Calculations with PBEsol in VASP gave the volume per atom, density of states near the Fermi level and density of 8 crystals that contain lead. The table shows the results. The mean atomic mass is not a calculated result. It follows from the formula.

```
crystal             volume per atom (Å³)  mean atomic mass (u)  DOS within 0.2 eV of the Fermi level (states/eV per atom)  density (g/cm³)
Li4CdRh2Pb (R3m)                    15.5                    69                                                      0.345            7.426
V2SnPbH2 (Pmm2)                     12.9                    72                                                      0.912            9.210
Si3Pb (P-3m1)                       24.2                    73                                                      0.184            5.000
BaNi4Si2Pb (P-6m2)                  16.9                    79                                                      0.705            7.805
Mg2Pb (CdI2 type)                   24.9                    85                                                      0.324            5.687
Hg2PbTeSe2 (Immm)                   26.4                   149                                                      0.326            9.378
Ga3Pb5 (Pmmm)                       25.9                   156                                                      0.476            9.975
Ag3Au3Pb2 (R3m)                     19.5                   166                                                      0.272           14.157
```

Hg2PbTeSe2 has the largest volume per atom in the table, 26.4 Å³. V2SnPbH2 has the smallest, 12.9 Å³. The volume per atom tends to follow the mean atomic mass. When the mean atomic mass is higher, the volume per atom is mostly larger. Ag3Au3Pb2 and Mg2Pb break the pattern. The mean atomic mass is 166 u for Ag3Au3Pb2 and 85 u for Mg2Pb. The volume per atom is 19.5 Å³ for Ag3Au3Pb2 and 24.9 Å³ for Mg2Pb, so that of Ag3Au3Pb2 is smaller.

Some of these crystals exist only on paper. Calculations of this kind do not show which of them can be made.